### Calculated net spin moment per atom, density of states near the Fermi level and degree of spin polarisation near the Fermi level of crystals that contain manganese

I've put the net spin moment per atom, density of states near the Fermi level and degree of spin polarisation near the Fermi level of 11 crystals that contain manganese into the table below. The figures come from vdW-DF calculations run in SIESTA 5.4.2. The crystal structures themselves come from an earlier relaxation with PBEsol. Unlike the other values, the mean atomic mass does not depend on the calculations, only on the formula.

```
crystal      structure  net moment per atom (μB)  mean atomic mass (u)  DOS within 0.2 eV of the Fermi level (states/eV per atom)  degree of spin polarisation (%)
MnFeNi3Pd3        Pmm2                       1.2                    76                                                      0.694                               45
MnFeNi6         P4/mmm                       1.2                    58                                                      0.715                               39
MnFeNi3Pt3        Pmm2                       1.2                   109                                                      0.674                               28
MnFeCo3Ni3       P-4m2                       1.4                    58                                                      1.115                                6
MnFeSeS            R3m                       1.2                    55                                                      0.444                               58
Mn2FeNi3          P4mm                       0.9                    57                                                      1.349                               23
MnInNiAu         F-43m                       1.0                   106                                                      0.570                               31
MnFeCo3Ni3        Pmm2                       1.3                    58                                                      1.185                                4
MnFePt6         P4/mmm                       1.1                   160                                                      0.803                                1
MnFePd6         P4/mmm                       1.1                    94                                                      0.677                               25
MnNi3       Cu3Au type                       1.2                    58                                                      1.030                                9
```

Broadly, the higher the degree of spin polarisation near the Fermi level, the lower the density of states near the Fermi level, though the rule is not strict. Mn2FeNi3 goes against this: its degree of spin polarisation near the Fermi level is higher than that of MnFePt6 (23 % against 1 %), yet its density of states near the Fermi level is higher (1.349 states/eV per atom against 0.803 states/eV per atom).